**The bulk modulus, Young's modulus, mean nearest-neighbour distance and maximum zone-centre phonon frequency without LO shift of crystals that contain germanium**

What follows is a table of 18 crystals that contain germanium. The bulk modulus, Young's modulus, mean nearest-neighbour distance and maximum zone-centre phonon frequency without LO shift given for each were calculated in UPET with PET-MAD-S 1.6.

<table>
<tr><th>crystal</th><th>structure</th><th>bulk modulus (GPa)</th><th>Young's modulus (GPa)</th><th>mean nearest-neighbour distance (Å)</th><th>max. phonon at Γ, no LO shift (cm⁻¹)</th></tr>
<tr><td>Si2Ge3Pb5</td><td>Cm</td><td>46.5</td><td>56.18</td><td>2.631</td><td>341.54</td></tr>
<tr><td>GeSn4C</td><td>Imm2</td><td>60.1</td><td>63.20</td><td>2.492</td><td>457.12</td></tr>
<tr><td>Si3Ge5Pb2</td><td>R3m</td><td>59.0</td><td>75.92</td><td>2.486</td><td>393.06</td></tr>
<tr><td>TiGe</td><td>P6_3/mmc</td><td>77.2</td><td>82.92</td><td>2.516</td><td>340.16</td></tr>
<tr><td>Ge2SnS3</td><td>P-3m1</td><td>56.9</td><td>85.41</td><td>2.755</td><td>232.91</td></tr>
<tr><td>Ge2PbS3</td><td>P-3m1</td><td>60.9</td><td>90.86</td><td>2.774</td><td>251.26</td></tr>
<tr><td>Si5GeP8</td><td>Cc</td><td>63.0</td><td>91.12</td><td>2.241</td><td>526.05</td></tr>
<tr><td>Si2Ge3Sn</td><td>P3m1</td><td>66.7</td><td>93.41</td><td>2.435</td><td>401.71</td></tr>
<tr><td>Hf2GeSnC2</td><td>Imm2</td><td>120.0</td><td>101.29</td><td>2.256</td><td>667.02</td></tr>
<tr><td>BeGeAs2</td><td>P3m1</td><td>67.5</td><td>114.66</td><td>2.319</td><td>524.72</td></tr>
<tr><td>BeGeAs2</td><td>R3m</td><td>67.4</td><td>118.36</td><td>2.312</td><td>525.14</td></tr>
<tr><td>SiGe</td><td>Pmma</td><td>77.7</td><td>119.12</td><td>2.385</td><td>481.09</td></tr>
<tr><td>Zr4PdPt3Ge4</td><td>P-43m</td><td>142.1</td><td>134.63</td><td>2.669</td><td>226.57</td></tr>
<tr><td>TiPt3Si3Ge</td><td>Pm</td><td>145.9</td><td>150.75</td><td>2.473</td><td>379.92</td></tr>
<tr><td>IrWGe2</td><td>Heusler</td><td>221.2</td><td>159.48</td><td>2.663</td><td>206.45</td></tr>
<tr><td>TiTaSi2Ge2</td><td>F222</td><td>141.1</td><td>255.39</td><td>2.570</td><td>372.64</td></tr>
<tr><td>Nb2WGe6</td><td>C222</td><td>145.4</td><td>272.29</td><td>2.649</td><td>262.79</td></tr>
<tr><td>W2SiGe3</td><td>Amm2</td><td>182.4</td><td>344.19</td><td>2.646</td><td>338.30</td></tr>
</table>

Crystals with a higher Young's modulus tend to have a higher bulk modulus as well, though the rule is not without exceptions. Exceptions exist, and Si5GeP8 and TiGe provide one. Although Si5GeP8 has the higher Young's modulus of the two, 91.12 GPa against 82.92 GPa, its bulk modulus of 63.0 GPa is lower than that of TiGe, 77.2 GPa. Another departure concerns Ge2SnS3 and GeSn4C. Although Ge2SnS3 has the higher Young's modulus of the two, 85.41 GPa as opposed to 63.20 GPa, it shows the lower bulk modulus: 56.9 GPa against 60.1 GPa for GeSn4C. Taking the 3 crystals that contain tungsten on their own, we find a mean bulk modulus of 183.0 GPa. For the remaining crystals the mean is 83.5 GPa. The highest bulk modulus in the table belongs to IrWGe2 (221.2 GPa), the lowest to Si2Ge3Pb5 (46.5 GPa).